Here are 9 crystals of space group P4/mmm with their mean nearest-neighbour distance and shear modulus. None of these numbers were measured. They come from PET-OMAD-S calculations run in UPET 0.3.1.

\begin{tabular}{lrr}
\hline
crystal & mean nearest-neighbour distance (Å) & shear modulus (GPa) \\
\hline
BaSrCl4 & 3.04 & 12 \\
MgZnSe2 & 2.68 & 39 \\
TaPtSi2 & 2.66 & 56 \\
ZnPd & 2.63 & 58 \\
Al2NiOs & 2.54 & 110 \\
ZnNi & 2.49 & 75 \\
ZrTiCN & 2.21 & 160 \\
YSc2AlN4 & 2.09 & 143 \\
LiNiH2 & 1.80 & 92 \\
\hline
\end{tabular}

In most cases, the crystal with the higher shear modulus has the smaller mean nearest-neighbour distance. ZrTiCN and LiNiH2 go against the trend. The shear modulus is 160 GPa for ZrTiCN and 92 GPa for LiNiH2. But the mean nearest-neighbour distance is 2.21 Å for ZrTiCN and 1.80 Å for LiNiH2, so it is larger for ZrTiCN. The shear modulus ranges from 12 GPa for BaSrCl4 up to 160 GPa for ZrTiCN.